Listed below are 17 crystals of three elements together with their densities of states near the Fermi level, as obtained from calculations with WC in PySCF. Structural relaxation had been performed separately, with PBEsol, before the values reported here were computed. The mean atomic mass is obtained from the formula of each compound and is therefore not an outcome of the calculations.

```
crystal                    mean atomic mass (u)  DOS within 0.2 eV of the Fermi level (states/eV per atom)
TiBiO3 (cubic perovskite)                  61.0                                                       0.45
TiAl3N4 (P-43m)                            23.1                                                       0.47
InAgSe2 (P4/nmm)                           95.2                                                       0.29
Si2GeC (Pm)                                35.2                                                       0.07
AlCuRu2 (Pmn2_1)                           73.2                                                       0.85
CdPbTe2 (R-3m)                            143.7                                                       0.15
Ba3Hf3Al2 (P-4m2)                         125.2                                                       1.23
Nb2AsP (P-6m2)                             72.9                                                       0.25
Ta2AsP (P-6m2)                            116.9                                                       0.15
HfMoSe5 (I4mm)                             95.6                                                       0.62
Al2PtMo (P4/mmm)                           86.2                                                       0.66
TaSiC2 (P6_3mc)                            58.3                                                       0.34
LiYAg2 (P4/mmm)                            77.9                                                       0.65
Y3InN (Pm-3m)                              79.1                                                       0.38
Mo2AsP (P-6m2)                             74.4                                                       0.41
Al2PtRu (P4/mmm)                           87.5                                                       0.16
MnCo2Si (Heusler)                          50.2                                                       0.30
```

Knowledge of the mean atomic mass of a crystal in this table gives little indication of its density of states near the Fermi level. Separating out the 5 crystals that contain aluminium gives a mean density of states near the Fermi level of 0.67 states/eV per atom for this subset and 0.34 states/eV per atom for the others.